Calculated effective electron mass and volume per atom of crystals that contain lithium

The entries of the following table give the effective electron mass and volume per atom of 10 crystals that contain lithium, as computed with PBE in VASP 6.6.1.

| crystal | structure | electron mass (mₑ) | volume per atom (Å³) |
|---|---|---|---|
| Li3Al2GaO6 | C2/m | 0.5 | 8.575 |
| Na3Li4AgS4 | P-43m | 0.3 | 19.373 |
| LiZr2BiO6 | P4/mmm | 0.5 | 14.072 |
| LiZrHfBiO6 | I-4 | 0.5 | 13.369 |
| LiInTe2 | I4/mcm | 0.2 | 29.907 |
| Li6ZnCl8 | Fm-3m | 0.5 | 18.323 |
| Li4Zr2SiGeO10 | P-4m2 | 1.1 | 11.605 |
| LiCuO | Cmme | 0.5 | 12.741 |
| Na2LiS3 | Amm2 | 0.4 | 21.119 |
| NaLiPtH4 | I-4m2 | 0.6 | 11.607 |

Of the crystals listed, LiInTe2 has the largest volume per atom (29.907 Å³), while the smallest volume per atom belongs to Li3Al2GaO6 (8.575 Å³). In these crystals, a larger volume per atom generally goes along with a smaller effective electron mass. Comparing NaLiPtH4 with Li3Al2GaO6 shows a departure from the tendency: NaLiPtH4 has the larger volume per atom (11.607 Å³ versus 8.575 Å³) but the larger effective electron mass (0.6 mₑ versus 0.5 mₑ). Comparing Li4Zr2SiGeO10 with NaLiPtH4 is instructive here: their volume per atom differs only slightly, 11.605 Å³ against 11.607 Å³, while their effective electron mass is clearly different, 1.1 mₑ against 0.6 mₑ. Separating the table into the 5 crystals that contain oxygen and the rest gives mean values of the volume per atom of 12.072 Å³ and 20.066 Å³ respectively.